We calculated the effective electron mass and minimum direct gap of 8 crystals of three elements with PBEsol+D3, running the calculations in GPAW. The table gathers the results. The geometry of each crystal comes from an earlier relaxation with PBE+D3(BJ), a separate method. The mean atomic mass in the table is not a result of the calculations. It follows directly from the chemical formula.

| crystal | structure | electron mass (mₑ) | mean atomic mass (u) | minimum direct gap (eV) |
|---|---|---|---|---|
| In2SeS | P-6m2 | 0.082 | 85.17 | 0.343 |
| Al8Se5S3 | P3m1 | 0.641 | 44.18 | 2.136 |
| GaIn2Se3 | C2/m | 0.179 | 89.38 | 1.000 |
| SnPbI4 | P2/m | 0.298 | 138.92 | 1.780 |
| As5P3O12 | P1 | 1.108 | 32.98 | 3.071 |
| Al4Se3S | P3m1 | 0.695 | 47.11 | 2.077 |
| As4P3Br3 | Cm | 0.275 | 63.23 | 0.368 |
| As4P3Cl3 | Pc | 0.524 | 49.90 | 0.682 |

The largest effective electron mass belongs to As5P3O12 (1.108 mₑ), the smallest to In2SeS (0.082 mₑ). As a rough rule, crystals with a larger minimum direct gap also tend to have a larger effective electron mass. The trend breaks for Al8Se5S3 and Al4Se3S: Al8Se5S3 has a larger minimum direct gap (2.136 eV, against 2.077 eV for Al4Se3S), but the effective electron mass of Al8Se5S3 is smaller, at 0.641 mₑ against 0.695 mₑ.